For 7 crystals of the Cu3Au type, the table reports the bulk modulus, lattice parameter a and Debye temperature, computed at the vdW-DF-cx level in SIESTA.

| crystal | bulk modulus (GPa) | a (Å) | elastic Debye temperature (K) |
|---|---|---|---|
| TaRh3 | 294.9 | 3.860 | 470 |
| HfIr3 | 306.2 | 3.935 | 377 |
| YIn3 | 61.5 | 4.588 | 232 |
| ScIn3 | 62.4 | 4.480 | 225 |
| TaIr3 | 359.9 | 3.893 | 440 |
| ScAl3 | 88.1 | 4.100 | 615 |
| ScGa3 | 81.5 | 4.086 | 338 |

As a tendency, the lattice parameter a is smaller for crystals whose bulk modulus is higher. The tendency does not hold for HfIr3 and TaRh3. Although the bulk modulus of HfIr3 is higher (306.2 GPa compared with 294.9 GPa), its lattice parameter a, 3.935 Å, is larger than that of TaRh3, 3.860 Å. Moving down the group gives a bulk modulus that decreases without exception: ScAl3 88.1 GPa, ScGa3 81.5 GPa, ScIn3 62.4 GPa.